Minimum direct gaps of crystals that contain vanadium: calculated values

Calculations with PBEsol in VASP were made for 9 crystals that contain vanadium, and the minimum direct gaps obtained from them are listed below. The crystal structures had been relaxed beforehand with PBE. No calculation was needed for the mean atomic mass, which was obtained from the formula of each crystal.

```
crystal       structure  minimum direct gap (eV)  mean atomic mass (u)
MgV2O6             C2/m                      2.6                 24.69
VCoSi      half-Heusler                      1.0                 45.99
Mg4V2O9           P-3c1                      1.9                 22.87
VBi2AsO8            I-4                      2.4                 55.98
LuVO4          I4_1/amd                      2.8                 48.32
NbVS5            Pmn2_1                      0.6                 43.45
NbVZnCdO7            P1                      2.8                 39.42
TaVO5                Pm                      1.5                 44.56
LaVO4          I4_1/amd                      3.0                 42.31
```

Between the minimum direct gap and the mean atomic mass, no clear relation could be made out for these crystals.